The table lists the formation energy, volume per atom and minimum direct gap of 8 crystals that contain nitrogen, calculated with vdW-DF3-opt2 in Quantum ESPRESSO 7.5.

| crystal | structure | formation energy (eV/atom) | volume per atom (Å³) | minimum direct gap (eV) |
|---|---|---|---|---|
| GaN | rock salt | -0.14 | 9.6 | 2.5 |
| Si5GeN8 | I-4 | -0.99 | 10.0 | 3.6 |
| Si5SnN8 | I-4 | -0.88 | 10.6 | 3.3 |
| HfSi5N8 | I-4 | -1.15 | 10.6 | 3.4 |
| ZrSi5N8 | I-4 | -1.12 | 10.6 | 3.4 |
| GaN | wurtzite | -0.61 | 11.5 | 1.8 |
| GaN | zinc blende | -0.61 | 11.5 | 1.6 |
| Al3Ga2InN6 | P3m1 | -0.94 | 11.7 | 1.2 |

Volume per atom and minimum direct gap are negatively correlated in this set: crystals whose volume per atom is larger mostly have a smaller minimum direct gap. The trend does not hold for HfSi5N8 and GaN (rock salt). Although the volume per atom of HfSi5N8, 10.6 Å³, is larger than that of GaN (rock salt), 9.6 Å³, the minimum direct gap of HfSi5N8 (3.4 eV) is larger than that of GaN (rock salt) (2.5 eV). Averaged over the 4 crystals that contain silicon, the minimum direct gap is 3.4 eV. For the remaining crystals the mean is 1.8 eV. With 3.6 eV, Si5GeN8 has the largest minimum direct gap of all entries, whereas the minimum direct gap of Al3Ga2InN6, 1.2 eV, is the smallest.